For 11 crystals of space group P3m1 that contain tellurium, we calculated the net spin moments per atom with r2SCAN, using VASP. The results are collected in the table that follows. The crystal structures used here had been relaxed beforehand with a different method, rev-vdW-DF2. Only the mean atomic mass does not come from the calculations, since it is determined by the formula.

```
crystal	mean atomic mass (u)	net moment per atom (μB)
Cr2PtTe4Se2	107	0.59
Re2Te3Se	139	0.30
VMoTeSe3	85	0.17
VMoTe2Se2	93	0.17
Re2W2Te7Se	143	0.17
V2W2Te7Se	120	0.17
VWTe3Se	116	0.16
VMoTeSe2S	77	0.16
ReWTeSe3	122	0.15
ReMoTeSe3	108	0.14
VWMo2Te8	121	0.08
```

There is no evident pattern connecting the net spin moment per atom with the mean atomic mass among these crystals. The 6 crystals that contain vanadium have a mean net spin moment per atom of 0.15 μB, while the rest average 0.27 μB. The largest net spin moment per atom belongs to Cr2PtTe4Se2 (0.59 μB), while VWMo2Te8 has the smallest (0.08 μB).